**Formation energy, effective electron mass and band gap for a set of crystals of space group P2_1/m**

The table below lists the formation energy, effective electron mass and band gap of 8 crystals of space group P2_1/m, all calculated with PBEsol in SIESTA 5.4.2.

\begin{tabular}{lrrr}
\hline
crystal & formation energy (eV/atom) & electron mass (mₑ) & band gap (eV) \\
\hline
LuScO3 & -3.66 & 1.09 & 3.775 \\
PbSO3 & -1.32 & 0.68 & 3.220 \\
Li4H3ClO3 & -1.70 & 0.57 & 4.657 \\
Ba2GeSe2S2 & -1.52 & 0.52 & 1.442 \\
Li4H3BrO3 & -1.67 & 0.52 & 4.543 \\
Cs2ZnCl4 & -1.92 & 0.43 & 4.682 \\
HfGe2N4 & -0.74 & 0.39 & 1.804 \\
HfSn2N4 & -0.55 & 0.28 & 0.679 \\
\hline
\end{tabular}

The band gap ranges from 0.679 eV for HfSn2N4 up to 4.682 eV for Cs2ZnCl4. There is a tendency here: the larger the band gap, the lower the formation energy. It does not hold for every pair. Compared with LuScO3, Li4H3ClO3 has the larger band gap (4.657 eV against 3.775 eV), yet its formation energy of -1.70 eV/atom is higher than the -3.66 eV/atom of LuScO3. Averaged over the 4 crystals that contain oxygen, the band gap is 4.049 eV, compared with 2.152 eV for the remaining crystals.